Table of volume per atom and band gap for crystals of two elements

I ran RPBE+D4 calculations in VASP 6.6.1 for 9 crystals of two elements. The table gives their volume per atom and band gap.

| crystal | structure | volume per atom (Å³) | band gap (eV) |
|---|---|---|---|
| TiB2 | P6/mmm | 8.14 | 0.0 |
| BN | P6_3/mmc | 8.34 | 4.2 |
| BeTe | zinc blende | 21.52 | 2.0 |
| SnO2 | rutile | 12.36 | 0.9 |
| MoTe2 | P2_1/m | 23.65 | 0.0 |
| GaSb | zinc blende | 28.05 | 0.3 |
| WS2 | P6_3/mmc | 16.73 | 0.8 |
| SnSe2 | CdI2 type | 24.73 | 0.4 |
| ScAl3 | Cu3Au type | 16.58 | 0.0 |

I see no clear relation between volume per atom and band gap in this table.